# Elastic constant C33, Debye temperature, elastic constant C11 and longitudinal speed of sound across crystals that contain hafnium

We calculated elastic constant C33, Debye temperature, elastic constant C11 and longitudinal speed of sound for 16 crystals that contain hafnium with PET-OMAD-S, using UPET. The table gives the results.

| crystal | C33 (GPa) | elastic Debye temperature (K) | C11 (GPa) | longitudinal speed of sound (km/s) |
|---|---|---|---|---|
| HfTi2C3 (I4/mmm) | 532.73 | 675.57 | 452.47 | 7.605 |
| ZrHfNb2N4 (P-6m2) | 455.71 | 563.41 | 456.61 | 6.790 |
| ZrHfCN (P4/mmm) | 530.92 | 570.94 | 443.93 | 6.645 |
| Hf2NbC2N (P3m1) | 432.03 | 550.05 | 465.42 | 6.377 |
| Zr3Hf4N7 (R-3m) | 383.97 | 529.96 | 436.72 | 6.348 |
| Hf2VCN2 (P3m1) | 412.93 | 552.01 | 447.59 | 6.281 |
| Hf3NbN4 (R-3m) | 397.95 | 514.41 | 445.22 | 5.996 |
| Hf3Si3N8 (P-6) | 350.50 | 393.69 | 202.44 | 5.800 |
| Li2HfMoO6 (R3) | 219.80 | 505.65 | 191.79 | 5.744 |
| HfTaWN3 (P3m1) | 399.49 | 401.93 | 466.84 | 5.566 |
| ZrHf2N2 (R-3m) | 339.26 | 420.30 | 350.15 | 5.405 |
| HfNbSiC (R3m) | 269.95 | 347.55 | 257.37 | 5.240 |
| Hf3Pd5 (P4/mmm) | 261.00 | 249.97 | 191.18 | 4.125 |
| Hf2Cu (I4/mmm) | 148.52 | 240.18 | 165.89 | 3.689 |
| Hf3Be (P6_3/mmc) | 144.91 | 217.27 | 143.28 | 3.462 |
| HfSnSe4 (I-4) | 24.86 | 120.83 | 19.64 | 2.000 |

A higher Debye temperature generally goes with a higher longitudinal speed of sound in this set. An exception: the Debye temperature of ZrHf2N2 is higher than that of Hf3Si3N8 (420.30 K against 393.69 K), whereas its longitudinal speed of sound is lower (5.405 km/s against 5.800 km/s).

Of the crystals listed, 9 contain nitrogen. Their mean longitudinal speed of sound is 6.134 km/s, compared with 4.552 km/s for the others. Of the crystals listed, HfTi2C3 has the highest longitudinal speed of sound (7.605 km/s) and HfSnSe4 the lowest longitudinal speed of sound (2.000 km/s).